## Computed volume per atom and density of crystals of space group C2/m that contain copper

For 14 crystals of space group C2/m that contain copper we calculated the volume per atom and density with PET-OMAD-S in UPET, and the results are gathered in the table below. The mean atomic mass is included for reference and is fixed by the formula, not by any calculation.

| crystal | volume per atom (Å³) | mean atomic mass (u) | density (g/cm³) |
|---|---|---|---|
| InCuTe2 | 23.91 | 108 | 7.53 |
| Cu3BiSe4 | 19.69 | 89 | 7.54 |
| Zr4CuAg | 19.68 | 89 | 7.54 |
| Cu2AuSn3 | 19.65 | 113 | 9.58 |
| Zr2Cu | 18.75 | 82 | 7.26 |
| Cu3Au4PdSn4 | 17.88 | 130 | 12.07 |
| Al6Cu | 15.33 | 32 | 3.49 |
| Al5Cu3Ag2 | 14.94 | 54 | 6.02 |
| YIn2Cu3O6 | 14.13 | 50 | 5.93 |
| AlCu | 13.60 | 45 | 5.53 |
| Al3Cu3Ru4 | 12.78 | 68 | 8.78 |
| ScGa2Cu3O6 | 11.45 | 39 | 5.69 |
| Al2InCu3O6 | 11.06 | 38 | 5.70 |
| NaCo2CuO4 | 9.22 | 34 | 6.04 |

- Sorting the table by mean atomic mass shows the volume per atom mostly rising with it, so crystals with a higher mean atomic mass usually have a larger volume per atom.
- Al3Cu3Ru4 and Al6Cu break the pattern: Al3Cu3Ru4 has the higher mean atomic mass of the two (68 u versus 32 u), and still its volume per atom (12.78 Å³) is smaller than that of Al6Cu (15.33 Å³).
- Looking at the volume per atom, the values span from 9.22 Å³ for NaCo2CuO4 to 23.91 Å³ for InCuTe2.
- Averaged over the 4 crystals that contain oxygen, the volume per atom is 11.46 Å³, compared with 17.62 Å³ for the rest.